# Table of density of states near the Fermi level and Fermi velocity for crystals of two elements

Calculated values of density of states near the Fermi level and Fermi velocity for 11 crystals of two elements follow. Method: WC, program: Elk. All geometries come from a prior relaxation with PBE. The mean atomic mass is derived from the composition alone, not from the calculations.

```
crystal	DOS within 0.2 eV of the Fermi level (states/eV per atom)	mean Fermi velocity (×10⁵ m/s)	mean atomic mass (u)
VFe (CsCl type)	1.31	2.829	53
HfAg3 (Cu3Au type)	1.16	3.391	126
AlFe (CsCl type)	1.11	3.115	41
RuSi2 (fluorite)	0.77	5.380	52
ZrCd (P4/nmm)	0.73	4.020	102
PbBi (R-3m)	0.56	11.441	208
VB2 (P6/mmm)	0.41	4.833	24
NbIr3 (Cu3Au type)	0.40	5.922	167
NbC (rock salt)	0.37	8.033	52
TaIr3 (Cu3Au type)	0.37	6.003	189
HfN (rock salt)	0.31	10.697	96
```

As a rule, the entries with higher densities of states near the Fermi level show lower Fermi velocities. The trend breaks for PbBi and TaIr3. Although the density of states near the Fermi level of PbBi is higher, at 0.56 states/eV per atom against 0.37 states/eV per atom, its Fermi velocity of 11.441 ×10⁵ m/s is higher than the 6.003 ×10⁵ m/s of TaIr3.